Calculated gap between filled and empty levels and maximum atomic spin moment of point defects in crystals that contain chlorine

For 6 point defects in crystals that contain chlorine, the gap between filled and empty levels and maximum atomic spin moment were calculated with SIESTA 5.4.2 at the PBEsol level and are given in the table. Structural relaxation had been carried out beforehand with PBE.

| crystal | crystal structure | defect | gap between filled and empty levels (eV) | max. spin moment of an atom (μB) |
|---|---|---|---|---|
| KCl | rock salt | K vacancy, cell of 31 atoms | 0.000 | 0.113 |
| RbNiCl3 | P6_3/mmc | Ni interstitial, cell of 31 atoms | 0.016 | 1.416 |
| Cs2CoNiCl6 | P-3m1 | Cs interstitial, cell of 31 atoms | 0.018 | 2.412 |
| FePCl | Pmn2_1 | Fe interstitial, cell of 25 atoms | 0.208 | 1.460 |
| YClO | P4/nmm | Cl vacancy, cell of 23 atoms | 0.298 | 0.123 |
| Na3ICl2 | P-3m1 | H interstitial, +2.4% biaxial strain in the (0001) plane, cell of 25 atoms | 1.180 | 0.462 |

With 1.180 eV, the H interstitial in Na3ICl2 has the largest gap between filled and empty levels in the table, while the K vacancy in KCl has the smallest, 0.000 eV. Comparing the maximum atomic spin moment with the gap between filled and empty levels for these crystals gives no clear relation.